Calculated density and volume per atom for crystals of four elements

For 15 crystals of four elements, I calculated density and volume per atom with PBEsol in GPAW 26.7.0, and the table collects them. The column for mean atomic mass doesn't depend on the calculations at all, only on the formula.

| crystal | density (g/cm³) | mean atomic mass (u) | volume per atom (Å³) |
|---|---|---|---|
| TiVCN (R3m) | 5.676 | 31 | 9.129 |
| LuScAl2O6 (P2_1/c) | 5.652 | 37 | 10.867 |
| ZrSi5Ge2C4 (R3) | 4.206 | 35 | 13.981 |
| Ba2LaNbO6 (C2/m) | 6.295 | 60 | 15.892 |
| Ta2Nb2AsP3 (C2) | 9.330 | 89 | 15.919 |
| Ta2NbSbO10 (Pm) | 5.309 | 53 | 16.454 |
| ZrNiPt2Ge4 (Pm) | 10.466 | 104 | 16.473 |
| NbSbCS (Imm2) | 6.479 | 65 | 16.577 |
| Si11GeSn2C2 (Cm) | 3.563 | 40 | 18.728 |
| CdSnTeS (R3m) | 6.482 | 98 | 25.027 |
| Ca2Si2As3Br3 (Cm) | 3.713 | 60 | 26.870 |
| Al2GaSb2As (P3m1) | 4.524 | 74 | 27.045 |
| AlGaIn2Te4 (I222) | 6.222 | 105 | 27.913 |
| AlGa2Au3Te6 (Cm) | 6.983 | 127 | 30.177 |
| K2GeSnBr6 (Pm) | 3.671 | 75 | 33.874 |

For TiVCN the volume per atom is 9.129 Å³, the smallest in the set, whereas K2GeSnBr6 reaches 33.874 Å³, the largest. In general, a higher mean atomic mass comes with a larger volume per atom in this table. Not every crystal follows the trend. For Ta2Nb2AsP3 the mean atomic mass is 89 u, higher than the 60 u of Ca2Si2As3Br3, and still its volume per atom (15.919 Å³) is smaller than that of Ca2Si2As3Br3 (26.870 Å³).